**Calculated electron affinity, ionisation energy and band gap of films with (010) faces**

The table below lists the electron affinity, ionisation energy and band gap of 11 films with (010) faces, all calculated with BLYP in SIESTA. The atomic positions and cell shapes come from an earlier relaxation with PBEsol.

```
crystal         crystal structure    film  electron affinity (eV)  ionisation energy (eV)  band gap (eV)
Ta2WMoN4(010)                  Cm   6.1 Å                    3.20                    3.38            0.2
Sc2AlInN4(010)                 Cm   7.8 Å                    3.01                    3.50            0.5
Sc3AlN4(010)                 C2/m   7.7 Å                    2.29                    2.89            0.6
TaNO(010)                  P2_1/c   5.0 Å                    2.16                    2.90            0.7
Ga3SbAs2(010)                  Cc  10.7 Å                    3.51                    4.34            0.8
GeSnO4(010)                  Cmmm  13.1 Å                    6.31                    7.17            0.9
ScAlN2(010)                  C2/m   6.0 Å                    2.02                    3.41            1.4
Na2MnCl4(010)                Pbam  11.8 Å                    3.17                    4.99            1.8
ZrTiPb2O6(010)               Amm2   8.0 Å                    2.23                    5.03            2.8
ZrHfO4(010)                  Pmmn   7.1 Å                    2.05                    5.53            3.5
YTaO4(010)                   P2/c  10.8 Å                    3.10                    7.22            4.1
```

The highest ionisation energy in the table is that of YTaO4(010), at 7.22 eV. At the other end stands Sc3AlN4(010), with 2.89 eV. If we order the crystals by ionisation energy, the band gap mostly increases along the list as well. A case that runs against it is Ta2WMoN4(010), whose ionisation energy of 3.38 eV exceeds the 2.89 eV of Sc3AlN4(010), while its band gap of 0.2 eV is smaller than the value for Sc3AlN4(010), 0.6 eV. The ionisation energy is 7.17 eV for GeSnO4(010) and 7.22 eV for YTaO4(010), nearly the same. The band gap, however, is 0.9 eV for the first and 4.1 eV for the second.